Calculated mean nearest-neighbour distance and minimum direct gap for films with (110) faces

For 10 films with (110) faces, mean nearest-neighbour distance and minimum direct gap were calculated with PBEsol using Quantum ESPRESSO. The results are given below.

```
crystal       crystal structure                     film  mean nearest-neighbour distance (Å)  minimum direct gap (eV)
YScN2(110)               P4/mmm                    4.7 Å                               2.1743                    0.282
GaIn2N3(110)                  –  11 Å, Ga at the surface                               2.0342                    0.402
HgS(110)            zinc blende                    6.2 Å                               2.4870                    0.813
InCuSe2(110)              I-42d                    6.1 Å                               2.3992                    0.952
InAlN2(110)              P4/mmm                    6.6 Å                               2.0913                    1.499
BN(110)             zinc blende                   10.2 Å                               1.5230                    2.951
Al2O3(110)                 C2/m                    8.5 Å                               1.7668                    3.426
ZrTiO4(110)              Pmc2_1                    7.1 Å                               1.8692                    3.517
Li2SiO3(110)             Cmc2_1                    9.3 Å                               1.7000                    4.388
K2SiF6(110)               Fm-3m                    5.7 Å                               1.9214                    6.918
```

In general, where the mean nearest-neighbour distance is larger, the minimum direct gap is smaller. K2SiF6(110) and BN(110) deviate from this tendency. K2SiF6(110) has the larger mean nearest-neighbour distance of the two (1.9214 Å against 1.5230 Å), yet its minimum direct gap is larger than that of BN(110) (6.918 eV against 2.951 eV).

The 3 crystals that contain indium have a mean minimum direct gap of 0.951 eV. The others have a mean of 3.185 eV. Minimum direct gap ranges from 0.282 eV for YScN2(110) to 6.918 eV for K2SiF6(110).